# Computed maximum atomic spin moments of selected crystals that contain fluorine

Table contents: maximum atomic spin moments of 11 crystals that contain fluorine, from PBEsol calculations performed with GPAW 26.7.0. The mean atomic mass is not a calculated quantity. It follows directly from the chemical formula.

```
crystal      structure  max. spin moment of an atom (μB)  mean atomic mass (u)
BaMnAsF         P4/nmm                              3.34                    72
KVTl2F6          Fm-3m                              1.79                    61
BaMnPF          P4/nmm                              1.26                    61
BaCuCl2F2         R-3m                              0.46                    52
Cs4MnNi3F12       R-3m                              4.47                    50
Rb2MnF6          Fm-3m                              2.69                    38
ZnCu3F8           Cmmm                              0.74                    34
CuF2            rutile                              0.55                    34
K3FeF6           Fm-3m                              4.13                    29
K2NaCoF6         F-43m                              3.11                    27
LiVF3              R3c                              2.57                    23
```

Among the listed crystals, maximum atomic spin moment is largest for Cs4MnNi3F12 (4.47 μB) and smallest for BaCuCl2F2 (0.46 μB). Within this table, maximum atomic spin moment does not follow mean atomic mass in any evident way. Mean maximum atomic spin moment: 0.58 μB for the 3 crystals that contain copper, 2.92 μB for the rest.